# Summary of minimum direct gap and effective hole mass for crystals of two elements

For 7 crystals of two elements, the minimum direct gap and effective hole mass were calculated with PW91, using PySCF, and are summarised in the table. The crystal structures had been relaxed beforehand with PBEsol.

\begin{tabular}{lrrr}
\hline
crystal & structure & minimum direct gap (eV) & hole mass (mₑ) \\
\hline
Na2Se & antifluorite & 2.062 & 0.7 \\
Na2Te & antifluorite & 1.986 & 0.6 \\
Ge3C5 & P-43m & 1.801 & 0.5 \\
TlCl & CsCl type & 1.861 & 0.4 \\
TlBr & CsCl type & 1.640 & 0.3 \\
GaP & zinc blende & 1.801 & 0.2 \\
InP & zinc blende & 0.600 & 0.1 \\
\hline
\end{tabular}

Of the crystals listed, Na2Se has the largest effective hole mass, at 0.7 mₑ, and InP the smallest, at 0.1 mₑ. On the whole, the minimum direct gap is larger where the effective hole mass is larger, although the tendency is not strict. One departure from this is found for Ge3C5 compared with TlCl. The effective hole mass is larger for Ge3C5 (0.5 mₑ against 0.4 mₑ), but the minimum direct gap is smaller (1.801 eV against 1.861 eV).